# Computed maximum atomic spin moment, maximum gap near the Fermi level, distance to the site's neighbours and change in volume per atom of point defects in crystals that contain oxygen

The unnamed code was used to compute the maximum atomic spin moment, maximum gap near the Fermi level, distance to the site's neighbours and change in volume per atom of 13 point defects in crystals that contain oxygen with PBEsol. The table collects the results.

| crystal | crystal structure | defect | max. spin moment of an atom (μB) | max. gap near the Fermi level (eV) | mean distance to neighbours (Å) | change in volume (%) |
|---|---|---|---|---|---|---|
| Gd2O3 | Ia-3 | Y-doped, cell of 40 atoms | 6.78 | 2.87 | 2.280 | -0.304 |
| HfTiPb2O6 | Pmm2 | V-doped, cell of 40 atoms | 0.63 | 1.46 | 1.912 | -0.053 |
| HfO2 | P2_1/c | Na-doped, cell of 24 atoms | 0.63 | 3.93 | 2.332 | 2.506 |
| Li7BiO6 | R3 | N-doped, cell of 28 atoms | 0.62 | 2.75 | 2.089 | 1.476 |
| Y2Sc4O9 | R3 | 11.1% N | 0.58 | 2.39 | 2.352 | 0.651 |
| CaZnO2 | P3m1 | Cu-doped, cell of 48 atoms | 0.55 | 0.82 | 2.033 | -1.718 |
| WO3 | P6/mmm | 16.7% Pt | 0.49 | 0.46 | 1.915 | -0.371 |
| BaTiO3 | R3m | Rh-doped, cell of 35 atoms | 0.47 | 1.57 | 2.004 | -1.429 |
| SiO2 | P4_12_12 | 6.25% Au | 0.25 | 2.77 | 1.925 | -1.241 |
| Na4SeSO8 | F222 | F-doped, cell of 28 atoms | 0.20 | 2.87 | 2.209 | 2.019 |
| Y2Si2O7 | P2_1/m | Sb-doped, cell of 44 atoms | 0.17 | 3.04 | 1.972 | 1.493 |
| ScInSi2O7 | C2 | Pb-doped, cell of 44 atoms | 0.15 | 2.38 | 2.354 | 1.384 |
| GaInO3 | R3 | 25% Zn | 0.13 | 1.74 | 1.968 | -2.128 |

Crystals with a larger maximum gap near the Fermi level mostly have a larger change in volume per atom as well. The rule is not strict, though. Not every crystal fits. GaInO3 with 25% Zn has a larger maximum gap near the Fermi level than WO3 with 16.7% Pt, 1.74 eV against 0.46 eV. Yet its change in volume per atom is smaller, -2.128 % against -0.371 %. The same happens with Y-doped Gd2O3 and Pb-doped ScInSi2O7. Of the two, Y-doped Gd2O3 has the larger maximum gap near the Fermi level (2.87 eV against 2.38 eV). Its change in volume per atom, though, is smaller: -0.304 % against 1.384 %.